For 9 crystals that contain magnesium, the birefringence and Young's modulus were calculated with PBE, using VASP 6.6.1, and the results are collected in the following table.

```
crystal    structure  birefringence, extraordinary less ordinary index  Young's modulus (GPa)
Mg4PBr5        P-62m                                            0.1313                     27
CaMg2N2        P-3m1                                            0.1075                    177
MgZnO2          R-3m                                           -0.0149                    198
Mg4SnPbO8      F-43m                                            0.0000                    154
MgHf2ZnO6         R3                                           -0.0230                    215
MgSe       rock salt                                            0.0000                    102
BaMgS2          R-3m                                            0.0569                     60
MgZnGa4O8      F-43m                                            0.0000                    198
MgZnRh4O8      F-43m                                            0.0000                    152
```

A higher birefringence is, for the most part, accompanied by a lower Young's modulus. CaMg2N2 departs from this tendency. Its birefringence is higher than that of MgSe (0.1075 against 0.0000), yet its Young's modulus is higher (177 GPa against 102 GPa). The birefringence ranges from -0.0230 for MgHf2ZnO6 to 0.1313 for Mg4PBr5.